The following table gives the calculated maximum zone-centre phonon frequency without LO shift, bulk modulus and formation energy for each of 11 crystals of four elements. All values were obtained with PBE in GPAW. Calculations of this kind leave open whether every one of these crystals can be made, and some of them exist only on paper.

| crystal | max. phonon at Γ, no LO shift (cm⁻¹) | bulk modulus (GPa) | formation energy (eV/atom) |
|---|---|---|---|
| Cd2HgTe2Se (P3m1) | 156 | 38 | −0.4034 |
| Al2GaAsP2 (I-4m2) | 429 | 76 | −0.5036 |
| BeCd2Se2S (Imm2) | 468 | 56 | −0.6568 |
| LiMgHgPd (F-43m) | 331 | 72 | −0.4535 |
| ZnAg2SiSe4 (I-4) | 375 | 51 | −0.3843 |
| Al2InSb2As (P3m1) | 316 | 48 | −0.1805 |
| Li2AlGaGe2 (R3m) | 360 | 53 | −0.2786 |
| Ba2ZnSeO6 (Fm-3m) | 584 | 117 | −1.6728 |
| LaMgAlAu (F-43m) | 216 | 62 | −0.4928 |
| K2Sn2SbAs (P3m1) | 191 | 22 | −0.3626 |
| LiCuHgI4 (P222) | 280 | 13 | −0.6607 |

Among these crystals, Ba2ZnSeO6 has the highest maximum zone-centre phonon frequency without LO shift and Cd2HgTe2Se the lowest. A general tendency may be observed here: the higher the maximum zone-centre phonon frequency without LO shift, the higher, as a rule, the bulk modulus. One exception is ZnAg2SiSe4. Its maximum zone-centre phonon frequency without LO shift of 375 cm⁻¹ exceeds the 216 cm⁻¹ of LaMgAlAu, while its bulk modulus, at 51 GPa, is lower than that of LaMgAlAu, at 62 GPa. A second exception is found in BeCd2Se2S and LiMgHgPd: BeCd2Se2S has the higher maximum zone-centre phonon frequency without LO shift (468 cm⁻¹ against 331 cm⁻¹), yet its bulk modulus of 56 GPa is lower than that of LiMgHgPd, which is 72 GPa.